Calculated maximum atomic spin moment and density of states near the Fermi level of crystals that contain cobalt

Here we give the maximum atomic spin moment and density of states near the Fermi level of 9 crystals that contain cobalt. The values come from PBEsol calculations in Quantum ESPRESSO 7.5.

```
crystal,structure,max. spin moment of an atom (μB),DOS within 0.2 eV of the Fermi level (states/eV per atom)
ScMnCoMo,P4mm,1.035,0.9
Co6Pd,C2/m,1.798,1.0
MnFeCoNi,P2/m,2.017,1.4
Co2B,I4/mcm,1.046,1.0
Co3Cu,P4/mmm,1.694,1.1
MnCo,WC type,0.916,1.3
MnFe6Co,P4/mmm,2.358,1.0
FeCoPd,P3m1,2.735,1.2
FeCo2Pd3,Pmm2,3.034,1.0
```

The density of states near the Fermi level does not follow the maximum atomic spin moment in any clear way here.